# Computed effective hole mass, minimum direct gap and effective electron mass for crystals that contain selenium

For 6 crystals that contain selenium, the effective hole mass, minimum direct gap and effective electron mass were computed with PBE in VASP 6.6.1, and the results appear in the table. The atomic positions and cells came from an earlier relaxation with LDA. No calculation was needed for the mean atomic mass, which followed from each formula.

| crystal | structure | hole mass (mₑ) | minimum direct gap (eV) | mean atomic mass (u) | electron mass (mₑ) |
|---|---|---|---|---|---|
| MgZn3Be2Se6 | P31m | 0.387 | 2.3 | 59.36 | 0.2 |
| MgCd4SeS4 | I-4m2 | 0.402 | 1.4 | 68.12 | 0.2 |
| Cd4SnSeS4 | I-4m2 | 1.827 | 1.0 | 77.56 | 0.2 |
| Cd4HgSeS4 | I-4m2 | 0.218 | 0.7 | 85.74 | 0.1 |
| MgZn3Hg2Se6 | P31m | 0.223 | 0.7 | 91.29 | 0.1 |
| MgZn3Pb2Se6 | P31m | 0.454 | 0.7 | 92.39 | 0.4 |

The effective hole mass ranged from 0.218 mₑ for Cd4HgSeS4 to 1.827 mₑ for Cd4SnSeS4. Broadly, the crystals with the larger effective hole masses were also those with the larger effective electron masses. A counterexample came from Cd4SnSeS4 and MgZn3Pb2Se6: with 1.827 mₑ the effective hole mass of Cd4SnSeS4 was larger than the 0.454 mₑ of MgZn3Pb2Se6, but its effective electron mass of 0.2 mₑ was smaller than 0.4 mₑ.